Table of Poisson's ratio, minimum optical phonon frequency and Debye temperature for crystals of space group Amm2 that contain carbon

This table contains Poisson's ratio, minimum optical phonon frequency and Debye temperature of 11 crystals of space group Amm2 that contain carbon, computed at the PET-OMat-S level with UPET 0.3.1.

| crystal | Poisson's ratio | min. optical phonon at Γ (cm⁻¹) | elastic Debye temperature (K) |
|---|---|---|---|
| VCr3B3C | 0.223 | 215.92 | 924 |
| TiNb2CN2 | 0.241 | 206.31 | 728 |
| Ta2Cr3CN4 | 0.227 | 103.62 | 682 |
| TiW2CN2 | 0.249 | 130.00 | 603 |
| Ta2NbCN2 | 0.257 | 161.85 | 554 |
| TaW2CN2 | 0.264 | 122.33 | 542 |
| Ta2W3CN4 | 0.270 | 77.11 | 532 |
| CoCuBC | 0.367 | 164.27 | 475 |
| TaNb4C5 | 0.356 | 46.99 | 461 |
| ZrHf3CN | 0.264 | 49.70 | 388 |
| Ge3Pb4C | 0.335 | 20.60 | 156 |

In general, the Poisson's ratio is lower where the Debye temperature is higher. One exception is given by CoCuBC and ZrHf3CN, with values of Debye temperature of 475 K and 388 K and values of Poisson's ratio of 0.367 and 0.264. Here the crystal with the higher Debye temperature, CoCuBC, has the higher Poisson's ratio. The Poisson's ratio ranges from 0.223 for VCr3B3C to 0.367 for CoCuBC. Whether all of these crystals can be made is not shown by calculations of this kind, and some exist only on paper.